We calculated the gap between filled and empty levels, change in volume per atom and distance to the site's neighbours of 10 point defects in crystals that contain zirconium with r2SCAN. The calculations were run in the unnamed plane-wave code. The results are in the table.

| crystal | crystal structure | defect | gap between filled and empty levels (eV) | change in volume (%) | mean distance to neighbours (Å) |
|---|---|---|---|---|---|
| Zr3HfO8 | Pmm2 | Ta-doped, cell of 24 atoms | 0.16 | −0.32 | 1.994 |
| Zr2HfTiO8 | I-42m | H-doped, cell of 24 atoms | 0.54 | −0.32 | 1.901 |
| ZrTiO4 | C2/m | V-doped, cell of 36 atoms | 1.33 | −0.28 | 1.922 |
| ZrTiPb2O6 | P4mm | Al-doped, cell of 30 atoms | 0.00 | −0.06 | 1.809 |
| Ba2ZrTiO6 | Fm-3m | N-doped, cell of 40 atoms | 0.00 | 0.56 | 2.079 |
| ZrSiC2 | R3m | Al-doped, cell of 28 atoms | 0.00 | 1.03 | 2.116 |
| ZrO2 | P2_1/c | 12.5% Lu | 0.00 | 1.46 | 2.242 |
| ZrHf2TiO8 | I-4 | Bi-doped, cell of 24 atoms | 0.00 | 3.54 | 2.319 |
| BaZrO3 | cubic perovskite | As-doped, cell of 40 atoms | 0.53 | 3.56 | 2.485 |
| ZrGeO4 | P4/nbm | Bi-doped, cell of 24 atoms | 0.23 | 5.62 | 2.094 |

There is a trend in the table. Crystals with a larger change in volume per atom tend to have a larger distance to the site's neighbours. Compare Al-doped ZrTiPb2O6 with Ta-doped Zr3HfO8. The change in volume per atom is larger for Al-doped ZrTiPb2O6 (−0.06 %) than for Ta-doped Zr3HfO8 (−0.32 %). But the distance to the site's neighbours of Al-doped ZrTiPb2O6 (1.809 Å) is smaller than that of Ta-doped Zr3HfO8 (1.994 Å). Bi-doped ZrGeO4 and ZrO2 with 12.5% Lu do not follow the trend either. The distance to the site's neighbours of Bi-doped ZrGeO4 (2.094 Å) is smaller than the distance to the site's neighbours of ZrO2 with 12.5% Lu (2.242 Å). This is even though the change in volume per atom of Bi-doped ZrGeO4 (5.62 %) is larger than that of ZrO2 with 12.5% Lu (1.46 %). The distance to the site's neighbours is largest for As-doped BaZrO3, at 2.485 Å. It is smallest for Al-doped ZrTiPb2O6, at 1.809 Å.